For 8 tungsten-doped crystals I computed maximum atomic spin moment, change in volume per atom and gap between filled and empty levels at the r2SCAN+rVV10 level in the unnamed plane-wave code. The table gives the values.

| crystal | crystal structure | defect | max. spin moment of an atom (μB) | change in volume (%) | gap between filled and empty levels (eV) |
|---|---|---|---|---|---|
| InSe | P6_3/mmc | W-doped, cell of 32 atoms | 1.457 | −4.277 | 0.000 |
| HfSiO4 | I4_1/amd | W-doped, cell of 48 atoms | 0.826 | 2.288 | 1.258 |
| GeBi2Te4 | R-3m | W-doped, cell of 28 atoms | 2.107 | −1.626 | 0.386 |
| SnS2 | CdI2 type | W-doped, cell of 27 atoms | 1.105 | −1.046 | 0.179 |
| InCuSe2 | I-42d | W-doped, cell of 40 atoms | 0.685 | −0.837 | 0.000 |
| GeSb2Te4 | R3m | W-doped, cell of 28 atoms | 1.985 | −1.374 | 0.168 |
| BiVO4 | I4_1/a | W-doped, cell of 24 atoms | 0.361 | 1.977 | 0.000 |
| LaVO4 | P2_1/c | W-doped, cell of 24 atoms | 0.698 | 1.088 | 0.577 |

The largest value of change in volume per atom in this set, 2.288 %, is that of W-doped HfSiO4. The smallest, −4.277 %, is that of W-doped InSe. In most cases a larger change in volume per atom goes along with a smaller maximum atomic spin moment. W-doped HfSiO4 and W-doped InCuSe2 are an exception. W-doped HfSiO4 has the larger change in volume per atom (2.288 % against −0.837 %). Yet its maximum atomic spin moment is larger, at 0.826 μB against 0.685 μB. Among the entries, 3 crystals contain oxygen. Their mean change in volume per atom comes to 1.784 %, while the remaining crystals give −1.832 %.